## Calculated ionisation energy, band gap and electron affinity of films that contain selenium

For 8 films that contain selenium, I calculated the ionisation energy, band gap and electron affinity with PBE, using PySCF. The values are collected below. These values refer to structures relaxed beforehand with PBEsol.

| crystal | crystal structure | film | ionisation energy (eV) | band gap (eV) | electron affinity (eV) |
|---|---|---|---|---|---|
| ZnSe(110) | zinc blende | 8.0 Å | 5.584 | 2.052 | 3.53 |
| GeSnTeSe(110) | P4mm | 8.9 Å | 4.432 | 0.477 | 3.96 |
| RuSe2(001) | Pa-3 | 5.9 Å | 4.772 | 0.478 | 4.29 |
| SnPbTeSe(11-20) | R3m | 8.7 Å | 4.627 | 0.774 | 3.85 |
| CdSe(110) | zinc blende | 8.6 Å | 5.632 | 1.504 | 4.13 |
| Ag2Se(010) | Cmcm | 15.5 Å | 5.125 | 0.770 | 4.36 |
| Bi2Se3(100) | Pnma | 11.7 Å | 5.343 | 0.973 | 4.37 |
| Sn2TeSe(11-20) | R-3m | 4.3 Å | 4.772 | 1.074 | 3.70 |

As a rule, though not without exceptions, a higher ionisation energy goes together with a larger band gap in this table. One departure from the trend: RuSe2(001) has a higher ionisation energy than SnPbTeSe(11-20) (4.772 eV versus 4.627 eV), while its band gap is smaller (0.478 eV versus 0.774 eV).